Screening of crystals that contain zinc by band gap, density and mean nearest-neighbour distance

This table brings together the band gap, density and mean nearest-neighbour distance of 11 crystals that contain zinc. The numbers come from calculations with r2SCAN in the unnamed code.

| crystal | structure | band gap (eV) | density (g/cm³) | mean nearest-neighbour distance (Å) |
|---|---|---|---|---|
| Ca3ZnCu2O6 | P2/m | 0.00 | 4.8 | 2.0552 |
| Zn3CdSe4 | P-4m2 | 1.54 | 5.4 | 2.4830 |
| Ac2ZnGe | Heusler | 0.00 | 8.3 | 3.3756 |
| ZnSe | wurtzite | 1.92 | 5.3 | 2.4539 |
| ZnPt | WC type | 0.00 | 14.9 | 2.6266 |
| Mg2Zn3O5 | Imm2 | 2.13 | 4.6 | 1.9666 |
| ZnBeTe2 | Pmc2_1 | 2.04 | 5.4 | 2.5010 |
| Zn3Ru | I4/mmm | 0.00 | 9.2 | 2.6122 |
| ZnNiSe2 | R-3m | 0.00 | 6.9 | 2.5294 |
| ZnCd2S3 | C2 | 1.79 | 4.6 | 2.4225 |
| LaZnSbO | P4/nmm | 0.20 | 6.6 | 2.5621 |

Sorting the table by band gap shows that the density mostly goes the other way, so a larger band gap tends to go with a lower density. An exception to this trend shows up with LaZnSbO and Ca3ZnCu2O6. Although LaZnSbO has the larger band gap of the two (0.20 eV against 0.00 eV), its density is higher, at 6.6 g/cm³ against 4.8 g/cm³. We also see an exception in ZnBeTe2 compared with ZnCd2S3. At 2.04 eV, ZnBeTe2 has a larger band gap than ZnCd2S3 (1.79 eV), but a higher density (5.4 g/cm³ against 4.6 g/cm³).